## Calculated ionisation energy, electron affinity and minimum direct gap of films that contain tellurium

For 10 films that contain tellurium, the ionisation energy, electron affinity and minimum direct gap were calculated with PBEsol using SIESTA, and the results are given in the following table. The structures used here had previously been relaxed with r2SCAN.

```
crystal,crystal structure,film,ionisation energy (eV),electron affinity (eV),minimum direct gap (eV)
Zn5TeSeS3(010),Imm2,7.9 Å,5.2,3.49,1.75
Sn3TeSeS(11-20),P3m1,4.2 Å,4.7,3.58,1.39
Zn4HgTe5(11-20),R3m,8.7 Å,5.2,3.59,1.65
Cd5TeSe2S2(100),I-4m2,4.3 Å,5.5,3.71,1.74
Cu2SiTe3(100),Imm2,4.2 Å,4.7,3.79,0.87
Zn2CdHg2Te5(010),Imm2,8.9 Å,5.1,3.83,1.22
CdHgTeS(11-20),R3m,8.9 Å,5.4,4.14,1.27
Cd4Te2SeS(11-20),R3m,11.0 Å,5.4,4.16,1.29
Cd3TeSe2(110),Cmc2_1,13.0 Å,5.6,4.32,1.31
ZnHg2Te3(010),Imm2,20.0 Å,4.9,4.34,0.59
```

Of the crystals in the table, Zn5TeSeS3(010) had the largest minimum direct gap, at 1.75 eV, and ZnHg2Te3(010) the smallest, at 0.59 eV. Crystals with a larger minimum direct gap tended to have a smaller electron affinity.

Compared with Cu2SiTe3(100), Cd3TeSe2(110) had a larger minimum direct gap, 1.31 eV against 0.87 eV, and yet a larger electron affinity, 4.32 eV against 3.79 eV, contrary to the tendency. Averaged over the 5 crystals that contain selenium, the minimum direct gap was 1.50 eV, and over the remaining ones 1.12 eV.